Crystals of two elements: Fermi velocity and density of states near the Fermi level

Below are PW91 values of Fermi velocity and density of states near the Fermi level for 11 crystals of two elements, obtained with FLEUR MaX-R8.1. Before these calculations, each structure was relaxed with PBE.

```
crystal,mean Fermi velocity (×10⁵ m/s),DOS within 0.2 eV of the Fermi level (states/eV per atom)
IrRu2 (CdI2 type),5.8,0.968
LuMg3 (Cu3Au type),5.2,0.798
NbRu (CsCl type),3.1,1.591
NbW (Cmme),6.0,0.641
NiPd (CsCl type),2.9,1.406
NaHg2 (P6/mmm),9.4,0.341
Cu3Pd (Cu3Au type),6.3,0.371
WMo2 (Fmmm),7.5,0.556
LuGa3 (Cu3Au type),8.0,0.378
YGe (Cmcm),4.5,0.516
MoP (WC type),6.0,0.406
```

A higher Fermi velocity tends to go with a lower density of states near the Fermi level. Compared with YGe, IrRu2 has a higher Fermi velocity, 5.8 ×10⁵ m/s against 4.5 ×10⁵ m/s, but a higher density of states near the Fermi level, 0.968 states/eV per atom against 0.516 states/eV per atom. NbRu has the highest density of states near the Fermi level (1.591 states/eV per atom), NaHg2 the lowest (0.341 states/eV per atom).